### Crystals of space group I-42d and their calculated density, minimum direct gap and lattice parameter a

For 8 crystals of space group I-42d, the following table gives the density, minimum direct gap and lattice parameter a as calculated with r2SCAN+SOC in the unnamed plane-wave code. The mean atomic mass in the table is not a result of the calculations but follows from the formula.

| crystal | density (g/cm³) | minimum direct gap (eV) | a (Å) | mean atomic mass (u) |
|---|---|---|---|---|
| AgInTe2 | 5.8 | 0.4 | 6.5195 | 119 |
| AlAgTe2 | 5.3 | 1.5 | 6.3744 | 98 |
| ScCuTe2 | 5.0 | 1.3 | 6.2385 | 91 |
| InCuTe2 | 5.9 | 0.2 | 6.2353 | 108 |
| InAgSe2 | 5.6 | 0.4 | 6.1490 | 95 |
| ZnBeTe2 | 5.4 | 2.2 | 5.8999 | 82 |
| AgBSe2 | 6.0 | 2.1 | 5.7848 | 69 |
| GaCuS2 | 4.4 | 1.2 | 5.3187 | 49 |

The lattice parameter a is largest for AgInTe2, at 6.5195 Å, and smallest for GaCuS2, at 5.3187 Å. The table shows a general tendency for the mean atomic mass to increase along with the lattice parameter a, although not in every case.

Compared with InCuTe2, AlAgTe2 has a larger lattice parameter a, 6.3744 Å against 6.2353 Å, but a mean atomic mass that is lower, 98 u against 108 u. For the crystals that contain tellurium, 5 in number, the mean lattice parameter a is 6.2535 Å, while the remaining crystals average 5.7508 Å.